We consider here 12 crystals that contain zirconium, whose band gaps were computed with GLLB-SC in GPAW and are listed in the table that follows. The calculations start from structures that had been relaxed with LDA. The column giving the mean atomic mass is derived from the formula, not from the calculations.

| crystal | structure | mean atomic mass (u) | band gap (eV) |
|---|---|---|---|
| PbZrO3 | P4mm | 69 | 4.143 |
| BaZr2PbO6 | P4/mmm | 62 | 6.176 |
| ZrHfO4 | Pmmn | 56 | 7.349 |
| ZrHf2TiO8 | Pm | 52 | 6.103 |
| ZrHf2TiO8 | I-4 | 52 | 5.763 |
| BaSrZr2O6 | Fm-3m | 50 | 6.391 |
| Sr2ZrSnO6 | Fm-3m | 48 | 7.716 |
| ZrHfTi2O8 | C222 | 41 | 4.510 |
| ZrO2 | P4_2/nmc | 41 | 7.203 |
| CaZrO3 | P3m1 | 36 | 6.512 |
| CaZrO3 | Pnma | 36 | 7.312 |
| ZrSi5N8 | I-4 | 25 | 5.763 |

Within this table, the band gap and the mean atomic mass show no clear relation to one another.